# Table of formation energy, mean nearest-neighbour distance, transverse speed of sound and longitudinal speed of sound for crystals of space group P-3m1

For 18 crystals of space group P-3m1, we calculated the formation energy, mean nearest-neighbour distance, transverse speed of sound and longitudinal speed of sound with PET-MAD-S 1.6, using UPET, and gathered the results in the table.

| crystal | formation energy (eV/atom) | mean nearest-neighbour distance (Å) | transverse speed of sound (km/s) | longitudinal speed of sound (km/s) |
|---|---|---|---|---|
| RbLi2Au3 | -0.3836 | 2.77 | 1.3 | 2.405 |
| ZnSn2Te3 | -0.2550 | 3.04 | 1.5 | 3.137 |
| CuAu3Sn4 | -0.0954 | 2.73 | 1.4 | 3.195 |
| Ba2Ag2BiSb | -0.8760 | 3.11 | 1.9 | 3.225 |
| CsRbZrF6 | -3.7094 | 2.24 | 1.8 | 3.278 |
| CaCd2Sb2 | -0.5892 | 2.95 | 1.9 | 3.474 |
| Mg2CdAg3 | -0.1713 | 2.85 | 1.9 | 3.761 |
| Sn3SeS2 | -0.4191 | 2.93 | 2.2 | 4.077 |
| Ba3SeS2 | -2.4584 | 3.23 | 2.4 | 4.176 |
| SrAl2Ga2 | -0.2463 | 2.71 | 2.2 | 4.243 |
| AlCu2Ag | -0.0021 | 2.60 | 2.5 | 4.768 |
| Ru3WN4 | 0.2585 | 2.09 | 2.4 | 5.159 |
| Sc3CuRu2 | -0.5606 | 2.76 | 2.7 | 5.187 |
| AlCu2Ru | 0.0996 | 2.59 | 2.8 | 5.395 |
| Lu2ScAl9 | -0.4466 | 2.91 | 3.4 | 5.576 |
| AlGaRh2 | -0.9562 | 2.58 | 3.0 | 5.604 |
| HfNbAlC | -0.6930 | 2.38 | 3.7 | 6.048 |
| ScAl2Ru3 | -0.6509 | 2.62 | 3.3 | 6.097 |

ScAl2Ru3 has the highest longitudinal speed of sound in the table, at 6.097 km/s, and RbLi2Au3 the lowest, at 2.405 km/s. Look down the table and a trend appears: crystals whose transverse speed of sound is higher usually have a longitudinal speed of sound that is higher.

ZnSn2Te3 and CuAu3Sn4 go against this trend. ZnSn2Te3 has the higher transverse speed of sound (1.5 km/s against 1.4 km/s), yet its longitudinal speed of sound is lower, at 3.137 km/s against 3.195 km/s. Averaged over the 7 crystals that contain aluminium, the longitudinal speed of sound is 5.390 km/s. Averaged over all the others, it is 3.734 km/s.